The table lists the work function and surface energy of 19 films that contain carbon, as calculated with PBEsol in SIESTA.

| crystal | crystal structure | film | work function (eV) | surface energy (J/m²) |
|---|---|---|---|---|
| Sc3RuC4(100) | Immm | 8.2 Å | 2.9 | 2.5 |
| Hf4CN(100) | Cmmm | 3.8 Å | 3.5 | 2.7 |
| NbC(110) | zinc blende | 10.2 Å | 3.7 | 2.3 |
| Si2GeC(11-20) | P3m1 | 3.5 Å | 4.5 | 0.9 |
| HfNb2CN2(010) | Imm2 | 4.4 Å | 2.8 | 1.8 |
| Ti4VCN4(001) | Immm | 22.3 Å | 3.2 | 3.2 |
| Nb2CN(100) | Imm2 | 6.0 Å | 3.6 | 3.4 |
| Ti2SiC(010) | Pmc2_1 | 4.7 Å | 4.2 | 2.4 |
| Ti4CN3(010) | C2/m | 6.0 Å | 3.3 | 3.4 |
| Ge3C(100) | P-4m2 | 5.4 Å | 4.8 | 1.1 |
| TaSiC2(11-20) | P6_3mc | 6.4 Å | 3.8 | 2.2 |
| Nb2AlC(10-10) | P6_3/mmc | 5.4 Å | 4.1 | 3.0 |
| TiTa2VC4(010) | C2/m | 7.7 Å | 3.8 | 3.8 |
| TiAlMoC(11-20) | P-3m1 | 6.0 Å | 3.4 | 2.9 |
| Ti2CO(10-10) | R-3m | 4.3 Å | 3.8 | 3.3 |
| ZrHf2WC4(010) | C2/m | 4.8 Å | 3.5 | 3.6 |
| ZrTaCN(110) | P4/mmm | 6.7 Å | 2.8 | 1.8 |
| SiC(10-10) | NiAs type | 4.9 Å | 5.8 | 3.1 |
| Ta5NbC6(100) | C2/m | 14.2 Å | 4.0 | 3.7 |

Sorting by the surface energy does not bring the work function into any recognisable order. TiTa2VC4(010) has the highest surface energy of the table, 3.8 J/m², and Si2GeC(11-20) the lowest, 0.9 J/m².